Table of volume per atom, band gap on the k-point mesh and maximum atomic spin moment for crystals that contain oxygen

This table reports calculated volume per atom, band gap on the k-point mesh and maximum atomic spin moment for 10 crystals that contain oxygen. The calculations were made with PBE+U in VASP 6.6.1. Gaps under 0.1 eV are given as zero. The mean atomic mass follows directly from the formula and does not depend on the calculations.

| crystal | structure | volume per atom (Å³) | gap on the k-point mesh (eV) | max. spin moment of an atom (μB) | mean atomic mass (u) |
|---|---|---|---|---|---|
| ZnCr4FeO8 | Cm | 11.0 | 2.45 | 3.7 | 32.66 |
| CsMnTlO2 | C2/m | 24.2 | 1.76 | 4.5 | 84.85 |
| MnCu2SiO5 | P4/nmm | 11.0 | 0.00 | 4.3 | 32.23 |
| Ba2NaNi3O6 | Fmmm | 14.3 | 1.42 | 1.0 | 47.48 |
| Rb3NaV2O7 | C222_1 | 19.7 | 3.69 | 0.0 | 37.94 |
| Sr2Ni2GeO7 | P2_1 | 14.9 | 1.65 | 2.1 | 39.77 |
| Mg2V3O8 | P31c | 11.1 | 1.79 | 1.0 | 25.34 |
| Li2TiCo2O5 | C2 | 9.2 | 1.93 | 2.7 | 25.96 |
| BaSr2Cr2O7 | I4/mmm | 13.1 | 0.00 | 2.3 | 44.05 |
| MnFe7Bi4O18 | P1 | 14.2 | 1.33 | 4.3 | 52.33 |

As a tendency, the volume per atom and the mean atomic mass rise together: the crystals whose volume per atom is larger are mostly those whose mean atomic mass is higher. Rb3NaV2O7 does not fit this tendency: its volume per atom is larger than that of MnFe7Bi4O18 (19.7 Å³ against 14.2 Å³), yet its mean atomic mass is lower (37.94 u against 52.33 u). Among these crystals, the volume per atom reaches its maximum of 24.2 Å³ for CsMnTlO2 and its minimum of 9.2 Å³ for Li2TiCo2O5.